A table of crystals that contain iridium with their formation energy and Fermi velocity

For 8 crystals that contain iridium, the table gives the formation energy and Fermi velocity. These are calculated values, obtained with PBEsol in VASP. Unlike the other columns, the mean atomic mass needs no calculation of this kind, since the formula alone fixes it.

<table>
<tr><th>crystal</th><th>mean atomic mass (u)</th><th>formation energy (eV/atom)</th><th>mean Fermi velocity (×10⁵ m/s)</th></tr>
<tr><td>IrRe3 (I4/mmm)</td><td>187.7</td><td>-0.09</td><td>5.745</td></tr>
<tr><td>InPt2Ir (P4/mmm)</td><td>174.3</td><td>-0.17</td><td>4.739</td></tr>
<tr><td>AgIr2W (P4/mmm)</td><td>169.0</td><td>0.00</td><td>5.245</td></tr>
<tr><td>CoIr3 (Pmmm)</td><td>158.9</td><td>0.02</td><td>4.091</td></tr>
<tr><td>PtIrGe (half-Heusler)</td><td>153.3</td><td>-0.25</td><td>9.815</td></tr>
<tr><td>NbIr (Pmma)</td><td>142.6</td><td>-0.52</td><td>4.240</td></tr>
<tr><td>MgIr2Si (Heusler)</td><td>109.2</td><td>-0.56</td><td>3.211</td></tr>
<tr><td>AlCoCuIr (F-43m)</td><td>85.4</td><td>-0.25</td><td>2.726</td></tr>
</table>

Crystals with a higher Fermi velocity mostly have a higher mean atomic mass as well. One exception: PtIrGe has a higher Fermi velocity than InPt2Ir (9.815 ×10⁵ m/s against 4.739 ×10⁵ m/s), while its mean atomic mass is lower (153.3 u against 174.3 u).